### Densities of states near the Fermi level of crystals that contain gold

Values of densities of states near the Fermi level for 14 crystals that contain gold follow. They were calculated with LAK in VASP 6.6.1. All calculations used structures relaxed earlier with r2SCAN. The mean atomic mass requires no calculation, only the formula.

| crystal | structure | mean atomic mass (u) | DOS within 0.2 eV of the Fermi level (states/eV per atom) |
|---|---|---|---|
| Cu2AuSn | P4/mmm | 110.69 | 0.277 |
| InAu3 | Pmmn | 176.43 | 0.286 |
| Au4NCl | I-4m2 | 139.56 | 0.160 |
| AlAu2 | I4/mmm | 140.31 | 0.217 |
| Ag2AuSn | P3m1 | 132.85 | 0.305 |
| AgAuI2 | I4/mcm | 139.66 | 0.472 |
| MgZnAu6 | P4/mmm | 158.94 | 0.286 |
| Mg2AuN | R3m | 64.90 | 0.134 |
| InCuAu2Sn4 | P2/m | 130.89 | 0.385 |
| InCu3AuBi | P-6m2 | 118.57 | 0.274 |
| Au8S | F-43m | 178.65 | 0.125 |
| InCoAgAu | F-43m | 119.65 | 0.331 |
| CdAu2GeTe4 | I-42m | 136.17 | 0.049 |
| InNi3Au3Sn | Pmm2 | 125.06 | 0.636 |

Of all entries, InNi3Au3Sn has the highest density of states near the Fermi level and CdAu2GeTe4 the lowest density of states near the Fermi level, at 0.636 states/eV per atom and 0.049 states/eV per atom. No clear link between density of states near the Fermi level and mean atomic mass appears in these data. Averaged over the 4 crystals that contain tin, the density of states near the Fermi level is 0.401 states/eV per atom. Over the others it is 0.233 states/eV per atom.